For each of 8 films that contain aluminium the table gives density of states near the Fermi level and surface energy from LDA calculations run in CP2K.

```
crystal,crystal structure,film,DOS within 0.2 eV of the Fermi level (states/eV per atom),surface energy (J/m²)
AlSb(110),Cmcm,16.7 Å,0.4,0.51
Al4Cu(110),Immm,9.0 Å,0.4,0.96
Al2CuAg(110),P4mm,6.0 Å,0.4,1.28
AlCu(11-20),R-3m,9.6 Å,0.4,1.37
ZrAlC2(110),P4/mmm,6.8 Å,0.6,1.41
YAl(110),CsCl type,7.6 Å,1.1,1.44
Al4Ni3(001),C2/m,9.1 Å,0.5,1.79
Ti2AlMo(110),Heusler,6.7 Å,1.1,2.44
```

A higher surface energy generally goes with a higher density of states near the Fermi level here, though not in every case. The tendency fails for Al4Ni3(001) compared with ZrAlC2(110). Its surface energy is higher (1.79 J/m² against 1.41 J/m²), but its density of states near the Fermi level is lower (0.5 states/eV per atom against 0.6 states/eV per atom). No crystal in the table exceeds Ti2AlMo(110) in surface energy (2.44 J/m²), and none falls below AlSb(110) (0.51 J/m²).